**Volume per atom, density and formation energy for a set of crystals of four elements**

Calculations with PBEsol in VASP were carried out for 21 crystals of four elements, and the resulting volume per atom, density and formation energy are tabulated below. The column of mean atomic masses was derived from the formulas, not from the calculations.

| crystal | mean atomic mass (u) | volume per atom (Å³) | density (g/cm³) | formation energy (eV/atom) |
|---|---|---|---|---|
| GaCu2Si2B (P-6m2) | 44 | 13.55 | 5.39 | 0.61 |
| Si6GeSn2C7 (P3m1) | 35 | 12.68 | 4.60 | 0.24 |
| MnFeNi5Pd (P4/mmm) | 64 | 11.34 | 9.35 | -0.07 |
| MnFeNi9Pt (P3m1) | 70 | 11.08 | 10.42 | -0.07 |
| InGeBiTe4 (I-4m2) | 130 | 30.88 | 6.97 | -0.07 |
| CdAu2GeSe4 (Amm2) | 112 | 25.81 | 7.20 | -0.10 |
| Al2In2Sb3As (Amm2) | 90 | 30.19 | 4.98 | -0.11 |
| MgGeSbAs (P-4) | 73 | 27.59 | 4.42 | -0.12 |
| NaLaZn2Ag2 (Cm) | 85 | 21.32 | 6.60 | -0.14 |
| TaWSi3Ge (P4mm) | 87 | 14.26 | 10.13 | -0.38 |
| ScPb2AsS6 (Fm-3m) | 73 | 21.95 | 5.50 | -0.39 |
| GaCuSiSe4 (I-4) | 68 | 22.62 | 5.00 | -0.44 |
| K2BiSbTe4 (C2/m) | 115 | 35.39 | 5.39 | -0.55 |
| ZnCdSeS (Pmm2) | 72 | 23.48 | 5.11 | -0.64 |
| BaCdAs2O7 (P-1) | 47 | 14.67 | 5.27 | -1.73 |
| Mg2ZnSnO4 (P4/mmm) | 37 | 11.59 | 5.31 | -1.75 |
| Li2CdGeO4 (Pmn2_1) | 33 | 11.68 | 4.67 | -1.84 |
| ScBiSO2 (I4mm) | 64 | 15.45 | 6.83 | -1.98 |
| InPOF5 (C2/m) | 32 | 14.14 | 3.77 | -2.36 |
| Ba3HfSn2O9 (Cmmm) | 65 | 14.20 | 7.58 | -2.72 |
| Sr3Hf2TaO9 (P-3m1) | 63 | 13.49 | 7.75 | -3.30 |

A tendency can be seen in the table: where the volume per atom is larger, the mean atomic mass is usually higher too. If InPOF5 is compared with MnFeNi9Pt, the tendency is seen to be reversed. The volume per atom of InPOF5 (14.14 Å³) is larger than that of MnFeNi9Pt (11.08 Å³), whereas its mean atomic mass (32 u) is lower than that of MnFeNi9Pt (70 u). A second departure from the trend is seen for GaCuSiSe4 and TaWSi3Ge. Here the larger volume per atom is held by GaCuSiSe4, at 22.62 Å³ as opposed to 14.26 Å³, whereas its mean atomic mass of 68 u is lower than the value of 87 u calculated for TaWSi3Ge. With volume per atom values of 14.26 Å³ and 14.14 Å³, TaWSi3Ge and InPOF5 are nearly matched, but the mean atomic mass of TaWSi3Ge (87 u) differs clearly from that of InPOF5 (32 u).